Calculated mean nearest-neighbour distance and surface energy for films with (110) faces

For this comparison I took 10 films with (110) faces and calculated their mean nearest-neighbour distance and surface energy with MACE-MPA-0, using MACE.

| crystal | crystal structure | film | mean nearest-neighbour distance (Å) | surface energy (J/m²) |
|---|---|---|---|---|
| AlN(110) | zinc blende | 14.0 Å | 1.88 | 2.181 |
| BaFe2S3(110) | Cmcm | 20.3 Å | 2.33 | 0.315 |
| CoNi2Si6(110) | Immm | 6.2 Å | 2.30 | 1.236 |
| CuPtO2(110) | Pmna | 8.2 Å | 1.93 | 1.071 |
| Al3PN2(110) | Cmc2_1 | 5.0 Å | 1.93 | 1.172 |
| TaW(110) | CsCl type | 11.5 Å | 2.77 | 2.957 |
| AlSb(110) | zinc blende | 17.5 Å | 2.67 | 0.532 |
| Al5NiAg2(110) | Pmm2 | 4.7 Å | 2.62 | 0.668 |
| TaNbC2(110) | P4/mmm | 8.9 Å | 2.17 | 1.741 |
| TiO2(110) | C2/m | 7.2 Å | 1.83 | 0.510 |

TaW(110) has the highest surface energy here (2.957 J/m²), while BaFe2S3(110) sits at the other end with 0.315 J/m². I looked for a link between the surface energy and the mean nearest-neighbour distance in these crystals and did not find a clear one.